### Calculated density, formation energy and mean nearest-neighbour distance for crystals that contain tungsten

In this exercise we look at 7 crystals that contain tungsten. Their density, formation energy and mean nearest-neighbour distance were calculated with PBE+D3(BJ), using the unnamed code, and are listed in the table.

```
crystal	structure	density (g/cm³)	formation energy (eV/atom)	mean nearest-neighbour distance (Å)
Nb3WSe2S6	P3m1	5.915	-1.0223	2.47
VWMo2SeO7	Cm	6.806	-1.7413	2.04
TiNbW2Se4S4	P-6m2	6.892	-0.9010	2.49
WMoTeS3	P3m1	7.383	-0.7530	2.46
WSeS	C2/m	8.719	-0.7607	2.45
W3MoTeSe7	Pm	8.772	-0.4409	2.56
NbW2MoTe8	Pm	8.895	-0.2141	2.75
```

Of all the crystals listed, NbW2MoTe8 has the highest density (8.895 g/cm³) and Nb3WSe2S6 the lowest (5.915 g/cm³). On the whole, the density is higher where the formation energy is higher.

Nb3WSe2S6 goes against this tendency. Its formation energy is higher than that of VWMo2SeO7 (−1.0223 eV/atom against −1.7413 eV/atom), yet its density, 5.915 g/cm³, is lower than the 6.806 g/cm³ of VWMo2SeO7. Averaged over the 3 crystals that contain tellurium, the density is 8.350 g/cm³, compared with 7.083 g/cm³ for the rest.